For 8 films that contain magnesium, we collect here the electron affinity, ionisation energy and minimum direct gap as obtained from r2SCAN calculations carried out in VASP. Structural relaxation had been carried out beforehand with PBE, and these structures were used without change.

```
crystal          crystal structure    film  electron affinity (eV)  ionisation energy (eV)  minimum direct gap (eV)
MgS(001)                 rock salt  10.4 Å                   2.319                   5.858                      4.0
Mg2SeS(11-20)                  R3m   8.3 Å                   3.046                   6.547                      3.6
Mg2TeS(010)                     Cm  10.8 Å                   3.026                   5.885                      2.9
BaMg2P2(11-20)               P-3m1  13.2 Å                   2.474                   4.211                      1.9
MgBe2Pb2S5(100)               C2/m   6.4 Å                   4.555                   5.570                      1.8
Mg4ZnS5(100)                  C2/m  10.6 Å                   3.465                   5.095                      1.6
Mg5CdO6(100)                  C2/m   9.2 Å                   3.105                   4.593                      1.5
CaMg2Bi2(11-20)              P-3m1   9.6 Å                   3.288                   4.319                      1.0
```

A larger electron affinity generally goes along with a smaller minimum direct gap in this set. An example of an exception is provided by Mg2SeS(11-20) and BaMg2P2(11-20). The electron affinity is larger for Mg2SeS(11-20) (3.046 eV) than for BaMg2P2(11-20) (2.474 eV), but the minimum direct gap is larger for Mg2SeS(11-20), at 3.6 eV against 1.9 eV. Among these crystals, MgBe2Pb2S5(100) has the largest electron affinity, at 4.555 eV, while MgS(001) has the smallest, at 2.319 eV.